Crystals that contain nitrogen, computed volume per atom, elastic constant C13 and elastic constant C12

The table lists the volume per atom, elastic constant C13 and elastic constant C12 of 10 crystals that contain nitrogen, calculated with SevenNet-0 in SevenNet. Unlike the other columns, the mean atomic mass follows directly from the formula.

| crystal | volume per atom (Å³) | mean atomic mass (u) | C13 (GPa) | C12 (GPa) |
|---|---|---|---|---|
| ZrAlMo4N6 (P-3m1) | 10.4 | 48.8 | 269 | 252.6 |
| TaW2N3 (P-6m2) | 10.6 | 98.4 | 203 | 329.3 |
| V6CN2 (P312) | 10.6 | 38.4 | 197 | 181.8 |
| Hf2Nb2CrN5 (R3m) | 10.9 | 66.5 | 207 | 244.8 |
| Al4InN5 (R3m) | 11.7 | 29.3 | 102 | 120.5 |
| Zr2HfCN2 (I4mm) | 12.4 | 66.8 | 131 | 200.3 |
| TaMo3CN3 (P3m1) | 12.4 | 65.4 | 229 | 205.0 |
| Ti4V2CN (P-3m1) | 13.3 | 39.9 | 101 | 121.4 |
| ScGaIn4N6 (P3m1) | 15.1 | 54.8 | 87 | 94.5 |
| AlGa4As4N (R3m) | 21.4 | 62.0 | 38 | 93.5 |

In most cases, the elastic constant C12 is higher where the elastic constant C13 is higher. Compare TaMo3CN3 and TaW2N3: elastic constant C13 229 GPa against 203 GPa, elastic constant C12 205.0 GPa against 329.3 GPa. Despite the higher elastic constant C13, TaMo3CN3 has the lower elastic constant C12. TaW2N3 has the highest elastic constant C12 in the table (329.3 GPa), and AlGa4As4N has the lowest elastic constant C12 (93.5 GPa).